Table of densities of states near the Fermi level for crystals of two elements

The values below are calculated, not measured. They give the densities of states near the Fermi level of 11 crystals of two elements, from rev-vdW-DF2 runs in VASP 6.6.1. Before these calculations, all structures had been relaxed with PBEsol. The calculations do not give the mean atomic mass. We obtain it from the formula.

```
crystal	structure	DOS within 0.2 eV of the Fermi level (states/eV per atom)	mean atomic mass (u)
Si7C	P3m1	0.10	26.08
PtSi4	Ccce	0.11	61.48
ReB2	R-3m	0.28	69.28
TiSi	Pnma	0.30	37.98
WB2	R-3m	0.30	68.49
Zn2Ge	cubic Laves	0.32	67.80
Al2Cu	Cmmm	0.35	39.17
TaGe2	P6_222	0.38	108.74
GeSn	I-4m2	0.43	95.67
CuSn2	Cmmm	0.44	100.32
SiSn3	I-42d	0.50	96.05
```

In most cases, a crystal with a higher mean atomic mass also has a higher density of states near the Fermi level. This is a tendency, not a law. Among the departures from this tendency is ReB2. Its mean atomic mass of 69.28 u exceeds the 39.17 u of Al2Cu, whereas its density of states near the Fermi level (0.28 states/eV per atom) is lower than the 0.35 states/eV per atom found for Al2Cu. The mean density of states near the Fermi level is 0.46 states/eV per atom for the 3 crystals that contain tin, and 0.27 states/eV per atom for the rest.